Here are 13 crystals that contain copper with their density and mean nearest-neighbour distance, calculated with PET-MAD-S 1.6 using UPET. The average atomic mass column needs no calculation beyond the formula itself.

| crystal | structure | density (g/cm³) | mean atomic mass (u) | mean nearest-neighbour distance (Å) |
|---|---|---|---|---|
| ZnCu2SiTe4 | I-42m | 5.7 | 91.37 | 2.574 |
| Hf2Cu | I4/mmm | 12.6 | 140.18 | 2.816 |
| InCuO2 | P6_3/mmc | 6.4 | 52.59 | 1.918 |
| In2Cu2Se3S | C2 | 5.5 | 78.21 | 2.394 |
| Cu2AuCl3 | P-3m1 | 6.7 | 71.74 | 2.535 |
| MgTiCu2O4 | C2/m | 4.8 | 32.91 | 1.870 |
| Cu4GeSnTe6 | Cm | 6.0 | 100.93 | 2.587 |
| Ba2Tl2CuO6 | I4/mmm | 8.0 | 76.63 | 2.120 |
| CuGe2N3 | Cmc2_1 | 6.2 | 41.80 | 1.865 |
| HfInCu2 | Heusler | 10.9 | 105.10 | 2.751 |
| CuIr2 | I4/mcm | 18.2 | 149.33 | 2.414 |
| CuAg5Bi2 | Pmm2 | 10.6 | 127.61 | 2.840 |
| Cu3Ag | Cu3Au type | 9.5 | 74.63 | 2.638 |

CuAg5Bi2 has the largest mean nearest-neighbour distance in the table, at 2.840 Å, and CuGe2N3 the smallest, at 1.865 Å. Where the mean atomic mass is higher, the mean nearest-neighbour distance tends to be larger too. CuIr2 doesn't follow this. Its mean atomic mass is higher than that of Cu3Ag (149.33 u against 74.63 u), yet its mean nearest-neighbour distance, 2.414 Å, is smaller than the 2.638 Å of Cu3Ag.